Calculations with PET-MAD-S 1.6 in UPET give the minimum optical phonon frequency and mean nearest-neighbour distance of the 10 crystals of three elements listed here. The mean atomic mass requires no calculation beyond the formula, so it is not a computed result.

```
crystal            mean atomic mass (u)  min. optical phonon at Γ (cm⁻¹)  mean nearest-neighbour distance (Å)
TaMoN2 (Pnnm)                        76                           -185.6                               2.2054
CuAu2Sn3 (P-3m1)                    136                             27.3                               2.7170
Si5Ge6C (P3m1)                       49                             49.4                               2.2915
AlIn4N5 (R3m)                        56                             55.5                               2.0740
Ba3SeS2 (P-3m1)                      93                             62.6                               3.2347
LiAg2Sn (Heusler)                    85                             85.3                               2.8641
NbWMo2 (Cmm2)                       117                             93.5                               2.7316
Ca2SeS (P-6m2)                       48                            106.6                               2.8369
Hf2TaC3 (Immm)                       96                            110.2                               2.2648
ZrTi2N3 (I4/mmm)                     38                            160.8                               2.1018
```

No consistent pattern links the mean atomic mass to the minimum optical phonon frequency in these data. The minimum optical phonon frequency ranges from -185.6 cm⁻¹ for TaMoN2 to 160.8 cm⁻¹ for ZrTi2N3.

A negative entry in the phonon table should be read as an imaginary frequency. Such a frequency means that this form of the structure is not stable.